Density of states near the Fermi level and change in volume per atom across point defects in crystals that contain germanium

Here 8 point defects in crystals that contain germanium appear with their density of states near the Fermi level and change in volume per atom, each computed with PBEsol using GPAW 26.7.0.

```
crystal,crystal structure,defect,DOS within 0.4 eV of the Fermi level (states/eV per atom),change in volume (%)
Cd3GeS4,R3m,"Ga-doped, cell of 32 atoms",0.10,-0.5
W3Si5Ge,Fmm2,"As-doped, cell of 27 atoms",0.18,0.9
Ti2Si3Ge,C222,5.56% Ga,0.40,0.7
Si4GeSn3,P3m1,8.33% In,0.13,-0.2
MoGe2,Pnma,25% W,0.14,0.2
W2Si3Ge,Cm,25% Ga,0.21,0.1
BaGe5,Imma,10% As,0.32,1.1
Ge,diamond,6.25% B,0.15,-6.2
```

- BaGe5 with 10% As has the largest change in volume per atom in the table, 1.1 %, and Ge with 6.25% B the smallest, -6.2 %.
- A higher density of states near the Fermi level tends to go with a larger change in volume per atom.
- Ge with 6.25% B breaks the pattern relative to Si4GeSn3 with 8.33% In. Its density of states near the Fermi level is higher (0.15 states/eV per atom against 0.13 states/eV per atom), and still its change in volume per atom is smaller (-6.2 % against -0.2 %).